## Results for films that contain bismuth: minimum direct gap, surface energy, ionisation energy and electron affinity

For 9 films that contain bismuth, the minimum direct gap, surface energy, ionisation energy and electron affinity were calculated with HSE06, using the unnamed plane-wave code, and are collected in the table below.

```
crystal         crystal structure    film  minimum direct gap (eV)  surface energy (J/m²)  ionisation energy (eV)  electron affinity (eV)
LaBiTeO2(100)                I4mm   6.1 Å                     0.71                  0.882                    4.76                    4.05
Bi2SO2(100)                  Pnnm   5.7 Å                     2.30                  0.482                    5.77                    3.74
SrAgBiSe3(010)             P2_1/m   4.2 Å                     2.50                  0.331                    5.64                    3.19
LaBiO4(001)                  C2/c   4.1 Å                     2.57                  0.645                    6.77                    4.19
GaBiO3(001)                  Pcca   9.9 Å                     2.89                  1.335                    5.15                    2.26
InBiO3(11-20)                 R3c  11.7 Å                     3.70                  0.957                    6.80                    3.11
Bi2SeO6(110)                 Ccce   8.0 Å                     4.03                  0.148                    7.49                    3.47
NbBiO4(110)                Cmc2_1   3.8 Å                     4.40                  0.307                    7.88                    3.50
BiVO4(100)               I4_1/amd   7.3 Å                     4.47                  0.261                    8.21                    3.75
```

With 1.335 J/m², the surface energy of GaBiO3(001) is the highest in the table. The surface energy of Bi2SeO6(110), 0.148 J/m², is the lowest. As a tendency, a higher ionisation energy goes with a lower surface energy. A few crystals may depart from it. An exception can be seen in InBiO3(11-20) and SrAgBiSe3(010). With an ionisation energy of 6.80 eV against 5.64 eV, InBiO3(11-20) has the higher ionisation energy, and still its surface energy is higher: 0.957 J/m² against 0.331 J/m² for SrAgBiSe3(010).